# Crystals of space group P3m1 that contain sulfur and their net spin moment per atom and volume per atom

We calculate the net spin moment per atom and volume per atom of 11 crystals of space group P3m1 that contain sulfur with PBE+D3(BJ) in VASP, and the following table reports the results. Unlike the other columns, the mean atomic mass requires no calculation, since the formula determines it.

| crystal | mean atomic mass (u) | net moment per atom (μB) | volume per atom (Å³) |
|---|---|---|---|
| Re2TeSeS2 | 107.2 | 0.082 | 19.308 |
| ReW3Se3S5 | 94.6 | 0.045 | 18.304 |
| ReMoSe3S | 91.9 | 0.030 | 18.915 |
| NbRe3Se4S4 | 91.3 | 0.027 | 18.672 |
| Pt2Re2SeS7 | 88.8 | 0.009 | 17.986 |
| VReTeS3 | 76.8 | 0.113 | 18.771 |
| VWSeS3 | 68.3 | 0.136 | 17.492 |
| Nb2ReWS8 | 67.7 | 0.042 | 17.940 |
| Ti2ReMoS8 | 52.9 | 0.041 | 17.717 |
| NbFeS4 | 46.2 | 0.299 | 17.145 |
| TiVSeS3 | 45.7 | 0.124 | 18.055 |

For the volume per atom, Re2TeSeS2 marks the upper end of the table at 19.308 Å³, and NbFeS4 marks the lower end at 17.145 Å³. Crystals with a larger volume per atom mostly have a higher mean atomic mass as well.

Compare TiVSeS3 with VWSeS3. The volume per atom of TiVSeS3 is larger (18.055 Å³ against 17.492 Å³), while its mean atomic mass is lower (45.7 u against 68.3 u). For the 8 crystals that contain rhenium, the volume per atom averages 18.452 Å³. The remaining crystals average 17.564 Å³. For Pt2Re2SeS7 the volume per atom is 17.986 Å³, for TiVSeS3 it is 18.055 Å³, almost the same. The mean atomic mass, in contrast, differs clearly: 88.8 u and 45.7 u.

Not every crystal in this set is known to be makeable, since calculations of this kind do not decide the question. Some exist only on paper.